Films with (11-20) faces and their electron affinity, ionisation energy and minimum direct gap

The table lists the electron affinity, ionisation energy and minimum direct gap of 15 films with (11-20) faces. All values were calculated with PBE+D3 in GPAW. The crystal structures were relaxed beforehand with PBE.

```
crystal           crystal structure                   film  electron affinity (eV)  ionisation energy (eV)  minimum direct gap (eV)
AlGaSbP(11-20)                  R3m                  6.2 Å                    4.87                     5.1                     0.20
GePb3C2(11-20)                 P3m1                  6.0 Å                    3.37                     3.6                     0.38
In3SbAsP(11-20)                P3m1                  6.6 Å                    4.24                     4.8                     0.70
CdHgTeSe(11-20)                P3m1                 11.4 Å                    4.38                     5.3                     0.87
AlGaSbAs(11-20)                P3m1                  6.3 Å                    4.33                     4.9                     0.95
Mg2AsI(11-20)                   R3m                 11.2 Å                    3.77                     5.0                     1.25
AlInSbP(11-20)                 P3m1                  8.5 Å                    3.77                     4.7                     1.31
CuAgCl2(11-20)                 P3m1                  7.9 Å                    4.09                     5.4                     1.36
Zn2TeSe(11-20)                 P3m1                  8.4 Å                    3.70                     5.6                     1.85
GaP(11-20)                        –  8 Å, P at the surface                    3.69                     5.5                     2.05
AlH3(11-20)                    R-3c                 11.2 Å                    4.86                     6.6                     2.11
AlB3N4(11-20)                  P3m1                  6.8 Å                    3.11                     5.4                     2.27
MgZnSe2(11-20)                 P3m1                  8.3 Å                    3.69                     6.0                     2.36
LiCuCl2(11-20)                 P3m1                  7.8 Å                    2.91                     5.3                     2.40
Sr2IBrCl2(11-20)                R3m                  4.8 Å                    2.26                     6.4                     4.09
```

Crystals with a higher ionisation energy mostly have a larger minimum direct gap as well. This is a tendency, not a strict rule. An exception appears with Zn2TeSe(11-20) and LiCuCl2(11-20). Of the two, Zn2TeSe(11-20) has the higher ionisation energy: 5.6 eV versus 5.3 eV. Its minimum direct gap, however, is smaller: 1.85 eV versus 2.40 eV. Likewise, compare AlGaSbP(11-20) with AlInSbP(11-20). The ionisation energy of AlGaSbP(11-20) is 5.1 eV, and that of AlInSbP(11-20) is 4.7 eV. The higher ionisation energy belongs to AlGaSbP(11-20). The minimum direct gap of AlGaSbP(11-20) is nevertheless smaller, with 0.20 eV against 1.31 eV. The mean minimum direct gap is 2.62 eV for the 3 crystals that contain chlorine. It is 1.36 eV for the others. The minimum direct gap is largest for Sr2IBrCl2(11-20) (4.09 eV). It is smallest for AlGaSbP(11-20) (0.20 eV).